Calculated shear modulus and band gap for crystals that contain tellurium

For 9 crystals that contain tellurium, the table gives the shear modulus and band gap as calculated with PBE+D3(BJ) using CP2K 2026.2. The mean atomic mass is not a calculated result but follows from the formula.

```
crystal       structure  shear modulus (GPa)  band gap (eV)  mean atomic mass (u)
BiSbTe2Se          P2/m                 24.3            0.0                132.98
Zn4Te3Se          P-43m                 23.7            1.1                 90.41
Na4MgTe2BrCl       I4mm                 16.7            0.6                 54.09
InTe               C2/m                 16.1            0.0                121.21
K2AlInTe4         I-42m                 14.5            1.2                 91.30
Cd6Te4SeS            P3                 13.2            0.4                107.99
Cd4TeSe3          P-43m                 12.9            0.5                101.77
Cd2TeSe            P3m1                 12.7            0.2                107.85
Cd4Te3Se          P-43m                 12.1            0.6                113.93
```

Of the crystals listed, BiSbTe2Se has the highest shear modulus, at 24.3 GPa, and Cd4Te3Se the lowest, at 12.1 GPa. In this table, the mean atomic mass and the shear modulus show no clear relation. Averaged over the 4 crystals that contain cadmium, the shear modulus is 12.7 GPa, against 19.1 GPa for the rest.

These calculations say nothing about whether every crystal listed can be made, and some are known only on paper.